### Gap between filled and empty levels and distance to the site's neighbours in point defects in crystals that contain aluminium

Here we collect the gap between filled and empty levels and distance to the site's neighbours of 12 point defects in crystals that contain aluminium. The values come from calculations with HSE06, run in the unnamed code.

| crystal | crystal structure | defect | gap between filled and empty levels (eV) | mean distance to neighbours (Å) |
|---|---|---|---|---|
| AlAgO2 | P6_3/mmc | 25% As | 1.706 | 2.1096 |
| CaAl2O4 | P2_1/m | Sr-doped, cell of 28 atoms | 6.792 | 2.4895 |
| NbAlO4 | C2/m | Se-doped, cell of 48 atoms | 3.638 | 2.2775 |
| BaAl2Se2S2 | Cccm | 25% As | 1.029 | 2.4608 |
| Al4C3 | R-3m | In-doped, cell of 63 atoms | 2.208 | 2.0602 |
| Al2Ru | Fddd | Fe-doped, cell of 48 atoms | 0.626 | 2.6037 |
| AlCdBiTe | R3m | Se-doped, cell of 28 atoms | 0.588 | 2.6508 |
| Al4Ga2P3N3 | P3m1 | Sn-doped, cell of 48 atoms | 0.000 | 2.4215 |
| Al2CuAgTe4 | I-4 | Bi-doped, cell of 32 atoms | 0.000 | 2.7397 |
| LaAlO3 | R-3c | Lu-doped, cell of 40 atoms | 5.758 | 2.6407 |
| BaLaAlS4 | P2_1/m | Gd-doped, cell of 28 atoms | 2.674 | 2.8408 |
| AlBiO3 | R3c | Ga-doped, cell of 40 atoms | 4.248 | 1.9816 |

The gap between filled and empty levels and the distance to the site's neighbours appear unrelated in this table. Among these crystals, 5 contain oxygen. Their mean gap between filled and empty levels is 4.428 eV. For the rest it is 1.018 eV.